Computed lattice parameter a and density of crystals with the fluorite structure

Here we have 11 crystals with the fluorite structure, and the table gives their lattice parameter a and density as we calculate them with LDA in GPAW. We work out the mean atomic mass from the formula, so it isn't a result of the calculations.

```
crystal   a (Å)  mean atomic mass (u)  density (g/cm³)
BeF2     4.4710                 15.67            3.494
TiH2     4.3422                 16.63            4.047
ZrH2     4.7232                 31.08            5.878
NbH2     4.4833                 31.64            6.996
GeO2     4.7284                 34.88            6.574
NiGe2    5.6139                 67.98            7.657
HfS2     6.1056                 80.87            7.080
PdGe2    5.9319                 83.89            8.009
GeSn2    6.7968                103.35            6.559
HfSe2    6.4163                112.14            8.460
PtGe2    5.9525                113.45           10.719
```

If we compare any two crystals, the one with the larger lattice parameter a most often has the higher mean atomic mass as well. Take GeSn2 and PtGe2. The lattice parameter a of GeSn2 is larger, 6.7968 Å against 5.9525 Å, but its mean atomic mass, 103.35 u, is lower than that of PtGe2, 113.45 u.